## Change in volume per atom and distance to the site's neighbours of point defects in crystals that contain selenium

The change in volume per atom and distance to the site's neighbours given here for 11 point defects in crystals that contain selenium were obtained by calculation, with PET-OMAD-S as the method and UPET 0.3.1 as the code.

```
crystal       crystal structure                      defect  change in volume (%)  mean distance to neighbours (Å)
IrSnSe                   P2_1/c  In-doped, cell of 36 atoms                   0.1                             2.73
BiSb3Te5Se                   P1   I-doped, cell of 30 atoms                   1.2                             3.27
GeSnTeSe                    R3m                     14.3% I                   2.1                             3.15
Ge4Sn2Te3Se3                 Cm  Ga-doped, cell of 36 atoms                  −1.5                             2.95
Hg4TeSe2S                  Amm2                    6.25% Cu                  −2.4                             2.43
TiSe                       Pnma                    12.5% Sn                   5.4                             2.85
CdHgTeSe                    R3m  Al-doped, cell of 28 atoms                  −0.8                             2.58
Cd6Se5S                      R3                    4.17% Ag                  −0.4                             2.58
Hg4Te3Se                  P-43m   S-doped, cell of 32 atoms                  −0.8                             2.58
Cd8TeSe3S4                   Pm   P-doped, cell of 32 atoms                  −0.9                             2.47
Cd2TeSe                     R3m                     14.3% N                  −4.3                             2.17
```

As a broad tendency, the crystals with a larger change in volume per atom are also the ones with a larger distance to the site's neighbours, though not in every case. The comparison between Cd6Se5S with 4.17% Ag and Ga-doped Ge4Sn2Te3Se3 departs from this pattern, since Cd6Se5S with 4.17% Ag has the larger change in volume per atom, −0.4 % against −1.5 %, while its distance to the site's neighbours is smaller, 2.58 Å against 2.95 Å. Looking at the change in volume per atom column, TiSe with 12.5% Sn stands at the top with 5.4 %, whereas Cd2TeSe with 14.3% N, at −4.3 %, has the smallest change in volume per atom of the table.